A computational survey of lattice parameter a, Poisson's ratio and density in crystals of the Cu3Au type

For 16 crystals of the Cu3Au type, the lattice parameter a, Poisson's ratio and density given below were computed with GPAW at the r2SCAN level.

```
crystal   a (Å)  Poisson's ratio  density (g/cm³)
TiNi3    3.5747            0.283            8.141
GaRu3    3.8051            0.412           11.240
FePd3    3.8711            0.334           10.737
TiZn3    3.8829            0.315            6.921
MnPt3    3.9201            0.322           17.647
AuPt3    3.9976            0.395           20.333
LiGa3    4.0137            0.307            5.550
CuAu3    4.0314            0.409           16.586
LiAu3    4.0484            0.391           14.962
Au3Pd    4.0897            0.425           16.928
YGa3     4.2404            0.256            6.492
YAl3     4.2443            0.171            3.689
YIn3     4.6054            0.297            7.367
YTl3     4.7192            0.352           11.092
LaTl3    4.8527            0.312           10.928
Cs3Sr    7.3137            0.323            2.064
```

A higher Poisson's ratio is, for the most part, accompanied by a higher density. This tendency is not without exceptions. Although Cs3Sr has the higher Poisson's ratio (0.323 against 0.283 for TiNi3), its density of 2.064 g/cm³ is lower than that of TiNi3, 8.141 g/cm³. Among the crystals considered, Au3Pd has the highest Poisson's ratio (0.425), while YAl3 has the lowest (0.171). The Poisson's ratio of MnPt3 (0.322) is close to that of Cs3Sr (0.323), whereas their density values, 17.647 g/cm³ and 2.064 g/cm³, are distinctly different. Along YAl3 0.171, YGa3 0.256, YIn3 0.297, YTl3 0.352, the Poisson's ratio grows with each step down the group.